Comparison of crystals of four elements by volume per atom, effective hole mass and formation energy

The table lists the volume per atom, effective hole mass and formation energy of 8 crystals of four elements, calculated with r2SCAN in the unnamed plane-wave code.

<table>
<tr><th>crystal</th><th>structure</th><th>volume per atom (Å³)</th><th>hole mass (mₑ)</th><th>formation energy (eV/atom)</th></tr>
<tr><td>MgCd4Te4S</td><td>Cm</td><td>32.72</td><td>0.29</td><td>-0.7003</td></tr>
<tr><td>Zn4Cd2Se3S3</td><td>Cm</td><td>22.97</td><td>0.34</td><td>-0.8475</td></tr>
<tr><td>SrPtS2O</td><td>Cmcm</td><td>19.76</td><td>2.01</td><td>-1.1831</td></tr>
<tr><td>Al2InB3As6</td><td>Cm</td><td>19.06</td><td>0.19</td><td>-0.0204</td></tr>
<tr><td>SrCu4PbO4</td><td>I-4m2</td><td>14.78</td><td>0.89</td><td>-1.1226</td></tr>
<tr><td>Zr2SiSnO8</td><td>P-1</td><td>11.25</td><td>2.12</td><td>-2.9131</td></tr>
<tr><td>LaAl2BiO6</td><td>I-42m</td><td>10.81</td><td>1.25</td><td>-2.9234</td></tr>
<tr><td>ZrAl2PbO6</td><td>R32</td><td>10.46</td><td>1.31</td><td>-2.7902</td></tr>
</table>

The smallest effective hole mass, 0.19 mₑ, belongs to Al2InB3As6, and the largest, 2.12 mₑ, to Zr2SiSnO8. The formation energy broadly decreases as the effective hole mass increases across the table. The trend does not hold for SrPtS2O relative to LaAl2BiO6. The effective hole mass is larger for SrPtS2O (2.01 mₑ) than for LaAl2BiO6 (1.25 mₑ), while the formation energy is higher for SrPtS2O (-1.1831 eV/atom) than for LaAl2BiO6 (-2.9234 eV/atom). Crystals that contain oxygen, 5 in number, average 1.52 mₑ in effective hole mass, while the remainder average 0.27 mₑ. Whether every crystal listed here can actually be made is not settled by such calculations, and some are known only on paper.